This section looks at 12 crystals of space group Pmm2. For each of them, the volume per atom and maximum atomic spin moment were calculated with PBEsol, using VASP.

| crystal | volume per atom (Å³) | max. spin moment of an atom (μB) |
|---|---|---|
| Ti2TaAl3Co6 | 12.4 | 0.25 |
| GaCuSn2O6 | 11.9 | 0.14 |
| InCo3Au3Sn | 16.8 | 1.87 |
| Fe8Co4NiPd3 | 11.7 | 2.71 |
| CeAuBiSb | 24.8 | 0.55 |
| Co6NiPt | 11.1 | 1.69 |
| FeNi | 10.8 | 2.60 |
| Fe2CoNiB4 | 7.7 | 0.72 |
| NiPd2Pt | 13.8 | 0.83 |
| Ti2TaVO8 | 17.1 | 1.30 |
| Fe2Ni3Pt3 | 12.6 | 3.02 |
| VSn2SbO6 | 14.1 | 0.72 |

CeAuBiSb has the largest volume per atom in the table (24.8 Å³), while the smallest volume per atom belongs to Fe2CoNiB4 (7.7 Å³). For this set of crystals, the volume per atom does not follow the maximum atomic spin moment in any obvious way. The 6 crystals that contain nickel have a mean volume per atom of 11.3 Å³, while the others have a mean volume per atom of 16.2 Å³.